### Films with (11-20) faces: ionisation energy and electron affinity

The table lists ionisation energy and electron affinity for 13 films with (11-20) faces. All values were calculated with PBEsol in SIESTA 5.4.2. Structure relaxation used a different method: r2SCAN.

| crystal | crystal structure | film | ionisation energy (eV) | electron affinity (eV) |
|---|---|---|---|---|
| AlInSbP(11-20) | R3m | 8.5 Å | 5.00 | 3.9 |
| Zr2TaSiC4(11-20) | P3m1 | 6.8 Å | 3.04 | 2.9 |
| Al2In2P3N(11-20) | P3m1 | 5.8 Å | 5.26 | 4.2 |
| NaSnP(11-20) | P6_3mc | 9.8 Å | 3.49 | 3.3 |
| InAlN2(11-20) | R3m | 5.0 Å | 4.79 | 4.3 |
| Si5C3(11-20) | P3m1 | 6.3 Å | 4.67 | 4.6 |
| NaS(11-20) | P6_3/mmc | 11.2 Å | 3.84 | 2.7 |
| CdHgTeS(11-20) | R3m | 8.9 Å | 5.41 | 4.1 |
| SrAlSnH(11-20) | P3m1 | 6.7 Å | 3.73 | 3.6 |
| Al4Sb3As(11-20) | R3m | 6.4 Å | 4.94 | 4.8 |
| Si2Ge3Sn(11-20) | P3m1 | 6.1 Å, H-capped | 4.63 | 3.1 |
| Ga4BSb2As3(11-20) | R3m | 6.0 Å | 4.87 | 4.8 |
| CaCuP(11-20) | P6_3/mmc | 8.0 Å | 3.49 | 2.6 |

The 3 crystals that contain antimony have a mean electron affinity of 4.5 eV. The others average 3.5 eV. Sorting by electron affinity roughly sorts by ionisation energy too. The crystals with a larger electron affinity mostly show a higher ionisation energy. Si5C3(11-20) goes against this trend. Its electron affinity is larger than that of AlInSbP(11-20), 4.6 eV against 3.9 eV. Yet its ionisation energy is lower, 4.67 eV against 5.00 eV.